**Ionisation energy, band gap and electron affinity: results for films that contain sulfur**

This table covers 9 films that contain sulfur. Listed are ionisation energy, band gap and electron affinity, calculated at the r2SCAN level with VASP. All structures had been relaxed with LDA before these calculations.

| crystal | crystal structure | film | ionisation energy (eV) | band gap (eV) | electron affinity (eV) |
|---|---|---|---|---|---|
| Sb4Te3S3(010) | C2/m | 4.1 Å | 5.0 | 1.522 | 3.52 |
| MgZn3CdS5(11-20) | R3m | 7.7 Å | 6.4 | 3.099 | 3.30 |
| Ge5Te4S(010) | Cm | 6.1 Å | 4.8 | 0.520 | 4.24 |
| Mg2SeS(11-20) | R3m | 10.1 Å | 6.5 | 3.616 | 2.85 |
| ZrSnS4(110) | Imma | 7.6 Å | 6.4 | 1.230 | 5.12 |
| SrS(001) | rock salt | 11.8 Å | 4.7 | 2.811 | 1.89 |
| Pb5SeS4(110) | I4/mmm | 5.9 Å | 4.3 | 1.689 | 2.65 |
| Ga2S3(100) | Imm2 | 12.6 Å | 6.2 | 2.285 | 3.95 |
| CuAsS(100) | Pnma | 5.6 Å | 4.6 | 0.452 | 4.13 |

- The table shows a tendency for electron affinity to be smaller where band gap is larger.
- Compare MgZn3CdS5(11-20) and Pb5SeS4(110): MgZn3CdS5(11-20) has the larger band gap (3.099 eV, 1.689 eV), yet its electron affinity of 3.30 eV is larger than that of Pb5SeS4(110), 2.65 eV.
- Band gap is largest for Mg2SeS(11-20) (3.616 eV) and smallest for CuAsS(100) (0.452 eV).